Below are PBEsol results for 8 films with (100) faces. The calculations were run in VASP 6.6.1 and give the ionisation energy and mean nearest-neighbour distance of each crystal.

| crystal | crystal structure | film | ionisation energy (eV) | mean nearest-neighbour distance (Å) |
|---|---|---|---|---|
| HfO2(100) | I4_1/amd | 4.0 Å | 7.2 | 1.9623 |
| GaAl3N4(100) | Pmn2_1 | 4.7 Å | 5.5 | 1.8333 |
| RbO(100) | Immm | 6.2 Å | 2.0 | 2.1317 |
| AlGaInAs3(100) | Imm2 | 6.2 Å | 5.0 | 2.4936 |
| ZrHfO4(100) | Pmmn | 5.4 Å | 4.7 | 2.0641 |
| Mg2Si2SeO5(100) | – | 12 Å, Se at the surface | 4.0 | 1.7651 |
| Zn2TeSe(100) | Pmn2_1 | 6.2 Å | 5.7 | 2.4444 |
| In3SbP2(100) | I-4m2 | 8.6 Å | 4.7 | 2.5797 |

No clear trend links the mean nearest-neighbour distance to the ionisation energy here.